**Table: density of states near the Fermi level and distance to the site's neighbours of point defects in crystals that contain copper**

Below are 12 point defects in crystals that contain copper. Their density of states near the Fermi level and distance to the site's neighbours come from calculations with PBEsol, run in Quantum ESPRESSO 7.5.

| crystal | crystal structure | defect | DOS within 0.4 eV of the Fermi level (states/eV per atom) | mean distance to neighbours (Å) |
|---|---|---|---|---|
| Co2NiCu | Pmm2 | 25% Pt | 1.07 | 2.521 |
| Ti4Cu2O | F-43m | Zn-doped, cell of 28 atoms | 1.01 | 2.487 |
| CuRu3 | P-6m2 | 25% Ag | 0.73 | 2.700 |
| Ba2YCu3O7 | Pmmm | 14.3% N | 0.54 | 1.896 |
| In5Ni6Cu | Pmm2 | 20% Pb | 0.50 | 2.585 |
| Al6Cu2Ru | Cmmm | 8.33% Pb | 0.45 | 2.650 |
| Al7Cu | C2/m | 3.57% Si, −3.6% biaxial strain in the (001) plane | 0.36 | 2.743 |
| ZrCuSi2 | P4/nmm | Ge-doped, cell of 32 atoms | 0.34 | 2.725 |
| ZnCu | CsCl type | 6.25% Fe | 0.29 | 2.503 |
| CuSnO2 | P4/nmm | 25% Li | 0.29 | 2.017 |
| SrCu4As2 | R-3m | 12.5% Si | 0.27 | 2.678 |
| MgCuSb | half-Heusler | 12.5% Ag | 0.17 | 2.663 |

Knowing the density of states near the Fermi level of a crystal here tells us little about its distance to the site's neighbours. The two are not clearly related.